**Aluminium-doped crystals: maximum gap near the Fermi level and maximum atomic spin moment**

Here are the calculated maximum gap near the Fermi level and maximum atomic spin moment of 11 aluminium-doped crystals. Method: mBJ, run in VASP. Geometries were taken from an earlier relaxation with r2SCAN.

```
crystal     crystal structure                      defect  max. gap near the Fermi level (eV)  max. spin moment of an atom (μB)
Ti5SiN8                   I-4  Al-doped, cell of 28 atoms                                1.57                              0.09
Ge3Sn3N8                 R-3m  Al-doped, cell of 28 atoms                                1.68                              0.15
Si2Ge3SnN8                 Pm  Al-doped, cell of 28 atoms                                2.89                              0.23
Sr3GeO5                 P-43m  Al-doped, cell of 36 atoms                                4.29                              0.24
CaMgFeH6                F-43m  Al-doped, cell of 36 atoms                                1.96                              0.26
SiGe3O8                    C2  Al-doped, cell of 24 atoms                                5.72                              0.26
Si3N4                  P6_3/m  Al-doped, cell of 28 atoms                                5.11                              0.35
Hf3SnO8                  Immm  Al-doped, cell of 24 atoms                                3.92                              0.35
Si3Sn3N8                   Pm  Al-doped, cell of 28 atoms                                1.70                              0.36
Ge2SnN4                P2_1/m  Al-doped, cell of 28 atoms                                1.23                              0.56
Si2GeSnO8                  P1  Al-doped, cell of 24 atoms                                2.62                              0.75
```

We see no clear link between the maximum atomic spin moment and the maximum gap near the Fermi level here. Across the table, the maximum gap near the Fermi level ranges from 1.23 eV for Al-doped Ge2SnN4 to 5.72 eV for Al-doped SiGe3O8.